# Crystals of space group Cmmm that contain oxygen: effective electron mass and band gap

Using LAK in VASP 6.6.1, we calculated the effective electron mass and band gap of 8 crystals of space group Cmmm that contain oxygen, and the results are listed below. For the record, PBEsol was used to relax the crystal structures before these values were calculated. The mean atomic mass is not a calculated result. It follows directly from the formula.

```
crystal     electron mass (mₑ)  band gap (eV)  mean atomic mass (u)
CaPt3O6                    2.3           0.35                 72.13
VGaO4                      0.9           0.82                 30.78
TiSiO4                     0.9           1.70                 23.32
NbBiO4                     0.6           1.78                 60.98
ZrGeO4                     0.4           2.21                 37.98
HfGeO4                     0.4           2.46                 52.52
SiGeSn2O8                  0.3           2.47                 38.84
Ba3Zr2HfO9                 0.5           4.00                 61.13
```

A larger band gap mostly comes with a smaller effective electron mass in this table, though not in every case. Exceptions exist. For Ba3Zr2HfO9, the band gap is 4.00 eV and the effective electron mass 0.5 mₑ, for ZrGeO4 they are 2.21 eV and 0.4 mₑ, so the band gap of Ba3Zr2HfO9 is larger while its effective electron mass is larger. The largest band gap in the table belongs to Ba3Zr2HfO9 (4.00 eV). The smallest band gap belongs to CaPt3O6 (0.35 eV).